### Results for crystals that contain bismuth: formation energies

The table below lists the formation energies of 18 crystals that contain bismuth, calculated with r2SCAN in GPAW 26.7.0. Unlike the other columns, the mean atomic mass followed directly from the formula.

```
crystal,structure,mean atomic mass (u),formation energy (eV/atom)
LaAl2BiO6,P4/nbm,50,-2.89
Ba2TaBiO6,P2_1/c,76,-2.61
Sr2TaBiO6,Amm2,66,-2.60
Cs2NaBiCl6,Fm-3m,71,-1.87
CsLaBi2O7,P4/mmm,73,-1.69
ZnBi2O6,P4_2/mnm,64,-1.07
Ba4BiSb,I4mm,147,-1.03
RuBiO3,R3c,72,-1.02
Bi2TeO2,I4/mmm,116,-0.94
SrBi,Cmcm,148,-0.86
InPd2Bi,Pmn2_1,134,-0.40
GaBi3Br3,Pm-3m,134,-0.24
Ge4BiSb3Te10,Pm,119,-0.07
BiTe,rock salt,168,-0.05
AuPdSn4Bi4,P222_1,161,-0.01
In2AuBi,F-43m,159,0.08
Ag2AuBi,F-43m,155,0.14
Cu2AuBi,F-43m,133,0.34
```

The formation energy ranged from -2.89 eV/atom for LaAl2BiO6 to 0.34 eV/atom for Cu2AuBi. There was a general trend in the table for the formation energy to be higher when the mean atomic mass was higher. Ba2TaBiO6 and ZnBi2O6 went against the tendency. The mean atomic mass was higher for Ba2TaBiO6 (76 u) than for ZnBi2O6 (64 u), while the formation energy of Ba2TaBiO6 (-2.61 eV/atom) was lower than that of ZnBi2O6 (-1.07 eV/atom). Another case that did not fit was Ba4BiSb compared with Ge4BiSb3Te10. With 147 u, Ba4BiSb had the higher mean atomic mass of the two (Ge4BiSb3Te10: 119 u). Its formation energy, however, was lower, with -1.03 eV/atom for Ba4BiSb and -0.07 eV/atom for Ge4BiSb3Te10. We split the table into the 7 crystals that contain oxygen and the rest. Their mean formation energies were -1.83 eV/atom and -0.36 eV/atom.